Computed volume per atom, density and density of states near the Fermi level of crystals of space group P2/m that contain antimony

This table holds the volume per atom, density and density of states near the Fermi level that I calculated for 14 crystals of space group P2/m that contain antimony. The calculations were done with PBEsol in VASP. The column with the mean atomic mass comes from the formulas, not from the calculations.

| crystal | volume per atom (Å³) | mean atomic mass (u) | density (g/cm³) | DOS within 0.2 eV of the Fermi level (states/eV per atom) |
|---|---|---|---|---|
| InAu3Sb | 21.6 | 165.50 | 12.743 | 0.35 |
| CaTiCd4Sb4 | 25.9 | 102.46 | 6.567 | 0.43 |
| Cu3AuSb4 | 20.0 | 109.33 | 9.088 | 0.41 |
| Sc4Sb2AsP | 21.6 | 66.16 | 5.092 | 0.22 |
| SrZrZn4Sb4 | 24.2 | 92.74 | 6.370 | 0.45 |
| NiSbTe4 | 25.9 | 115.14 | 7.373 | 0.59 |
| CoAuSb4 | 22.6 | 123.82 | 9.118 | 0.42 |
| MnCoSb4 | 20.2 | 100.15 | 8.230 | 0.49 |
| AlSbP2I2 | 26.0 | 77.42 | 4.942 | 0.42 |
| NiSbSe4 | 20.8 | 82.72 | 6.617 | 0.48 |
| Cu2AuSbO4 | 13.1 | 63.73 | 8.056 | 0.50 |
| In2Au3Pd2Sb3 | 21.0 | 139.87 | 11.050 | 0.41 |
| Au3SnSb | 22.6 | 166.28 | 12.201 | 0.34 |
| SrTaZn4Sb4 | 22.3 | 101.71 | 7.565 | 0.41 |

Of all the crystals, InAu3Sb has the highest density, at 12.743 g/cm³, and AlSbP2I2 has the lowest, at 4.942 g/cm³. On the whole, a higher density goes with a higher mean atomic mass in this table.

An exception is Cu2AuSbO4: its density (8.056 g/cm³) is higher than that of CaTiCd4Sb4 (6.567 g/cm³), yet its mean atomic mass (63.73 u) is lower than that of CaTiCd4Sb4 (102.46 u). I find CaTiCd4Sb4 less dense than Cu2AuSbO4 despite its heavier atoms. The volume per atom explains it: 25.9 Å³ against 13.1 Å³. Density is mean atomic mass over volume per atom, so the larger volume of CaTiCd4Sb4 more than offsets its heavier atoms. The 6 crystals that contain gold have a mean density of 10.376 g/cm³. The others have a mean of 6.595 g/cm³.